### Electron affinity, band gap and ionisation energy of films with (100) faces, calculated values

Using SIESTA with vdW-DF-cx, the electron affinity, band gap and ionisation energy were calculated for 14 films with (100) faces, and the results are collected below. The structures used here are those obtained from an earlier relaxation with PBEsol.

<table>
<tr><th>crystal</th><th>crystal structure</th><th>film</th><th>electron affinity (eV)</th><th>band gap (eV)</th><th>ionisation energy (eV)</th></tr>
<tr><td>Ga3AsP2(100)</td><td>Cmc2_1</td><td>11.6 Å</td><td>3.8</td><td>1.4</td><td>5.16</td></tr>
<tr><td>ZrO2(100)</td><td>Pca2_1</td><td>10.5 Å</td><td>3.6</td><td>3.5</td><td>7.13</td></tr>
<tr><td>NaZnAs(100)</td><td>P4/nmm</td><td>4.1 Å</td><td>2.5</td><td>0.7</td><td>3.15</td></tr>
<tr><td>HfO2(100)</td><td>P4_2/nmc</td><td>8.9 Å</td><td>1.7</td><td>3.4</td><td>5.06</td></tr>
<tr><td>TaPO5(100)</td><td>P4/nmm</td><td>6.5 Å</td><td>5.0</td><td>2.9</td><td>7.93</td></tr>
<tr><td>MgTaNbO6(100)</td><td>P-42_1m</td><td>7.1 Å</td><td>5.1</td><td>2.7</td><td>7.78</td></tr>
<tr><td>Sr4BiSb(100)</td><td>I4mm</td><td>5.0 Å</td><td>0.5</td><td>0.3</td><td>0.79</td></tr>
<tr><td>LiAgSe(100)</td><td>P2_1</td><td>4.1 Å</td><td>2.6</td><td>1.5</td><td>4.06</td></tr>
<tr><td>NbAlO4(100)</td><td>C2/m</td><td>17.4 Å</td><td>4.5</td><td>3.1</td><td>7.61</td></tr>
<tr><td>La2Si3N4O3(100)</td><td>P-42_1m</td><td>7.8 Å</td><td>2.0</td><td>1.7</td><td>3.77</td></tr>
<tr><td>NaNiO2(100)</td><td>C2/m</td><td>5.0 Å</td><td>6.1</td><td>0.2</td><td>6.32</td></tr>
<tr><td>SnPb4Se5(100)</td><td>I4/mmm</td><td>4.3 Å</td><td>3.3</td><td>1.4</td><td>4.66</td></tr>
<tr><td>Zn4CdSe5(100)</td><td>I-4m2</td><td>8.1 Å</td><td>3.7</td><td>2.0</td><td>5.64</td></tr>
<tr><td>AlIn4As3P2(100)</td><td>I-4m2</td><td>4.2 Å</td><td>3.5</td><td>1.7</td><td>5.21</td></tr>
</table>

Crystals with a higher ionisation energy tend to have a larger electron affinity as well. ZrO2(100) and Ga3AsP2(100) run against this tendency. The ionisation energy of ZrO2(100) is higher (7.13 eV against 5.16 eV), yet its electron affinity is smaller (3.6 eV against 3.8 eV).